## The ionisation energy, minimum direct gap and electron affinity of films with (11-20) faces that contain oxygen

The table lists the ionisation energy, minimum direct gap and electron affinity of 9 films with (11-20) faces that contain oxygen. All values were calculated with PBEsol+D3 in SIESTA. These calculations use structures that were relaxed with PBEsol.

| crystal | crystal structure | film | ionisation energy (eV) | minimum direct gap (eV) | electron affinity (eV) |
|---|---|---|---|---|---|
| La2SO2(11-20) | P-3m1 | 8.0 Å | 4.019 | 2.6 | 1.5 |
| K2SeBr2O5(11-20) | – | 12 Å, Se at the surface | 5.673 | 2.4 | 3.4 |
| LaGaO3(11-20) | R-3c | 5.5 Å | 5.923 | 3.1 | 2.9 |
| K2SBr2O5(11-20) | – | 12 Å, S at the surface | 6.167 | 3.2 | 3.1 |
| KBrO3(11-20) | – | 12 Å, O at the surface | 6.311 | 3.9 | 2.4 |
| GaBiO3(11-20) | R3c | 11.0 Å | 6.424 | 2.3 | 4.1 |
| AlInO3(11-20) | R3c | 10.3 Å | 6.657 | 1.9 | 4.8 |
| Al2O3(11-20) | R-3c | 4.8 Å | 6.773 | 2.9 | 3.9 |
| ZnGeO3(11-20) | R3c | 7.5 Å | 6.855 | 1.2 | 5.7 |

The largest minimum direct gap in the table is that of KBrO3(11-20). The smallest is that of ZnGeO3(11-20). A larger minimum direct gap usually means a smaller electron affinity in this table. The link is a tendency, not an exact one.

K2SBr2O5(11-20) and La2SO2(11-20) do not fit the tendency. K2SBr2O5(11-20) has a larger minimum direct gap (3.2 eV, against 2.6 eV for La2SO2(11-20)). Its electron affinity is larger all the same (3.1 eV, against 1.5 eV). The 3 crystals that contain potassium have a mean minimum direct gap of 3.2 eV. The others have a mean of 2.3 eV.